We calculate the outward shift of the neighbours and maximum shift of a host atom of 10 sulfur vacancies in crystals that contain sulfur with PBE+D3(BJ), using VASP, and collect the results in the table below.

```
crystal    crystal structure                                      defect  mean outward shift of neighbours (Å)  max. shift of a host atom (Å)
PtSeS                 P2_1/m                 S vacancy, cell of 23 atoms                                   0.0                            0.1
CeZrS2O2                 R3m  S vacancy (next to 3 Ce), cell of 23 atoms                                   0.0                            0.0
WMoSe2S2                P3m1   S vacancy (site 1 of 4), cell of 35 atoms                                   0.0                            0.1
Sn2TeS3                 P3m1   S vacancy (site 2 of 3), cell of 23 atoms                                   0.0                            0.6
Sn4SeS7                   Pm   S vacancy (site 6 of 7), cell of 23 atoms                                   0.0                            0.7
Mo4SeS7                   Cm   S vacancy (site 4 of 7), cell of 23 atoms                                   0.0                            0.0
ReMo3S8                 Pmm2   S vacancy (site 2 of 4), cell of 23 atoms                                   0.1                            0.2
In4Se3S                 P3m1                 S vacancy, cell of 31 atoms                                  -0.2                            0.3
TaMoSe2S2               P3m1  S vacancy (next to 3 Mo), cell of 23 atoms                                   0.0                            0.1
As2S3                   C2/m   S vacancy (site 3 of 3), cell of 29 atoms                                  -0.1                            0.3
```

This set of crystals shows no clear link between maximum shift of a host atom and outward shift of the neighbours.